This table gives the ionisation energy and layer spacing for 8 sheets that contain sulfur. The values come from calculations with optB88-vdW, done in CP2K 2026.2.

```
crystal,form,ionisation energy (eV),layer spacing (Å)
WS2,"turned 180°, S over W",5.525,6.28
PtSeS,4 layers,5.550,5.38
ZrS2,"parallel, S over S",6.845,6.35
Sb2S3,2 layers,6.171,9.18
SrBiS2F,2 layers,5.456,13.95
MoS2,3 layers,5.613,6.24
InS,"parallel, S over In",6.418,8.09
HfS2,4 layers,6.711,5.88
```

No clear link between the layer spacing and the ionisation energy can be seen here. At the top of the range in ionisation energy stands ZrS2, with 6.845 eV. At the bottom stands SrBiS2F, with 5.456 eV.